Calculated values of distance to the site's neighbours and change in volume per atom across point defects in crystals that contain oxygen

For 13 point defects in crystals that contain oxygen, the distance to the site's neighbours and change in volume per atom were calculated with MACE-MPA-0 using MACE 0.3.16, and the results are collected in the table below.

```
crystal     crystal structure                                            defect  mean distance to neighbours (Å)  change in volume (%)
HfO2                 P4_2/nmc                        Ir-doped, cell of 24 atoms                             2.02                  3.32
ReW2O9                   Cmmm                        Cl-doped, cell of 24 atoms                             2.50                  3.11
ZnSiO3                   Imm2                                           16.7% N                             1.82                  2.29
MgZnO2                   P3m1                                            25% Ga                             2.01                  1.56
WMoO6                    P4mm                         N-doped, cell of 32 atoms                             1.76                  1.11
Sr2RuO4                I4/mmm                        Fe-doped, cell of 35 atoms                             2.03                  0.54
CdO                  wurtzite  5.56% Ag, −1% biaxial strain in the (0001) plane                             2.27                  0.11
NaLiTaNbO6                 R3                        Mg-doped, cell of 40 atoms                             2.16                  0.02
Mg6ZnCrO8              P4/mmm                         N-doped, cell of 32 atoms                             2.08                 -0.24
TiSi2O6                  C222                        Ga-doped, cell of 36 atoms                             1.82                 -0.45
LaTaO4                 Cmc2_1                        Ru-doped, cell of 24 atoms                             1.98                 -0.77
BaZrO3       cubic perovskite                        Ni-doped, cell of 40 atoms                             2.13                 -1.03
InCu7O4                  C2/m                                           8.33% N                             1.82                 -1.70
```

At 2.50 Å, the distance to the site's neighbours of Cl-doped ReW2O9 is the largest in the set. At the other end, N-doped WMoO6 has a distance to the site's neighbours of 1.76 Å. No clear trend links the change in volume per atom to the distance to the site's neighbours across this set.